The table below summarises the distance to the site's neighbours and substitution energy of 17 lead-doped crystals. All values were obtained from r2SCAN calculations performed in VASP.

| crystal | crystal structure | defect | mean distance to neighbours (Å) | substitution energy (eV) |
|---|---|---|---|---|
| LaYAl2O6 | R32 | Pb-doped, cell of 40 atoms | 2.22 | 9.45 |
| ScTiN2 | P4/mmm | Pb-doped, cell of 32 atoms | 2.26 | 9.18 |
| ScN | rock salt | Pb-doped, cell of 32 atoms | 2.33 | 7.66 |
| LiTaO3 | R3c | Pb-doped, cell of 40 atoms | 2.51 | 5.29 |
| BaF2 | fluorite | Pb-doped, cell of 24 atoms | 2.61 | 4.95 |
| FeCo2Si | Heusler | Pb-doped, cell of 32 atoms | 2.57 | 3.57 |
| ScAl2InN4 | I-4 | Pb-doped, cell of 32 atoms | 2.31 | 2.57 |
| MgPt5P | P4/mmm | Pb-doped, cell of 28 atoms | 2.88 | 2.37 |
| Zr4Ti4N5 | P-4m2 | Pb-doped, cell of 26 atoms | 2.74 | 2.20 |
| InN | wurtzite | Pb-doped, cell of 36 atoms | 2.23 | 1.97 |
| AlGa5As6 | P3m1 | Pb-doped, cell of 36 atoms | 2.74 | 1.79 |
| Ga3AgAs2Se2 | P-4m2 | Pb-doped, cell of 32 atoms | 2.77 | 1.50 |
| TlCl | rock salt | Pb-doped, cell of 32 atoms | 2.97 | 1.46 |
| Rh | fcc | Pb-doped, cell of 27 atoms | 2.76 | 0.96 |
| PtSn2 | fluorite | Pb-doped, cell of 24 atoms | 2.90 | 0.34 |
| LiHg | CsCl type | Pb-doped, cell of 32 atoms | 2.91 | 0.09 |
| Ta2Al5Ag | P4/mmm | Pb-doped, cell of 32 atoms | 2.90 | −0.37 |

Across the table, the substitution energy spans from −0.37 eV in Pb-doped Ta2Al5Ag up to 9.45 eV in Pb-doped LaYAl2O6. On the whole, the data show an inverse tendency, with a lower substitution energy mostly found alongside a larger distance to the site's neighbours.

Pb-doped BaF2 and Pb-doped InN run counter to this tendency. The distance to the site's neighbours of Pb-doped BaF2 (2.61 Å) exceeds that of Pb-doped InN (2.23 Å), whereas the substitution energy of Pb-doped BaF2 (4.95 eV) is higher than that of Pb-doped InN (1.97 eV). A further exception is found for Pb-doped MgPt5P and Pb-doped AlGa5As6: Pb-doped MgPt5P has the larger distance to the site's neighbours of the two (2.88 Å against 2.74 Å), yet its substitution energy (2.37 eV) is higher than that of Pb-doped AlGa5As6 (1.79 eV). The 3 crystals that contain scandium have a mean substitution energy of 6.47 eV, compared with 2.54 eV for the remainder. All defects are treated as neutral, and their energies refer to atoms exchanged with the pure elements.